**Calculated distance to the site's neighbours, substitution energy and change in volume per atom of lead-doped crystals**

For 9 lead-doped crystals, the table shows the distance to the site's neighbours, substitution energy and change in volume per atom. These were obtained from SevenNet-l3i5 calculations in SevenNet.

| crystal | crystal structure | defect | mean distance to neighbours (Å) | substitution energy (eV) | change in volume (%) |
|---|---|---|---|---|---|
| YBiO4 | I4_1/amd | Pb-doped, cell of 24 atoms | 2.397 | 6.827 | -0.4 |
| MoGe2 | I4/mmm | Pb-doped, +1% biaxial strain in the (001) plane, cell of 27 atoms | 2.901 | 4.136 | 3.6 |
| GaFe | CsCl type | Pb-doped, cell of 32 atoms | 2.669 | 2.591 | 3.3 |
| ScAlInN3 | P3m1 | Pb-doped, cell of 36 atoms | 2.222 | 1.604 | 1.1 |
| V3Al | Pm-3n | Pb-doped, cell of 32 atoms | 2.807 | 1.026 | 2.0 |
| SrCu2Sb2 | Cmme | Pb-doped, cell of 30 atoms | 2.860 | 0.649 | 0.9 |
| Al2Ga3Sb5 | R3m | Pb-doped, cell of 30 atoms | 2.956 | 0.583 | 2.4 |
| Cs3Sb2Br9 | P-3m1 | Pb-doped, cell of 28 atoms | 3.002 | -0.226 | 1.2 |
| Ag4Br3Cl | Pm-3m | Pb-doped, cell of 32 atoms | 3.007 | -0.801 | 2.3 |

The substitution energy of Pb-doped YBiO4 is 6.827 eV, the highest in the table. The substitution energy of Pb-doped Ag4Br3Cl is -0.801 eV, the lowest. The table shows an inverse link. A larger distance to the site's neighbours mostly comes with a lower substitution energy. Compare Pb-doped MoGe2 with Pb-doped ScAlInN3. The distance to the site's neighbours is larger for Pb-doped MoGe2 (2.901 Å) than for Pb-doped ScAlInN3 (2.222 Å). Still, the substitution energy of Pb-doped MoGe2 is higher, at 4.136 eV against 1.604 eV. The 3 crystals that contain antimony have a mean substitution energy of 0.335 eV. For the others, the mean is 2.564 eV. Only neutral defects are considered. Atoms removed or added are exchanged with the pure elements.